A table of ionisation energy and band gap for sheets that contain molybdenum

For this table we took 6 sheets that contain molybdenum and ran r2SCAN+rVV10 calculations in VASP to get their ionisation energy and band gap. All the crystal structures had been relaxed beforehand with r2SCAN, and those were the structures the calculations used.

| crystal | ionisation energy (eV) | band gap (eV) |
|---|---|---|
| MoTeSe | 5.2 | 1.31 |
| WMo2Se6 | 5.5 | 1.54 |
| CdMoSeO6 | 8.9 | 3.75 |
| CdMoSO6 | 9.1 | 3.31 |
| CdMoTeO6 | 8.3 | 3.58 |
| Mo2SeS3 | 6.0 | 1.67 |

Looking down the ionisation energy column, CdMoSO6 came out on top with 9.1 eV, while MoTeSe was at the other end with 5.2 eV. We saw ionisation energy follow band gap in the main, so that a larger band gap usually went with a higher ionisation energy. CdMoSeO6 and CdMoSO6 were among the cases that broke the trend. With 3.75 eV, CdMoSeO6 had a band gap that was larger than the 3.31 eV of CdMoSO6, and still its ionisation energy of 8.9 eV was lower than the 9.1 eV of CdMoSO6.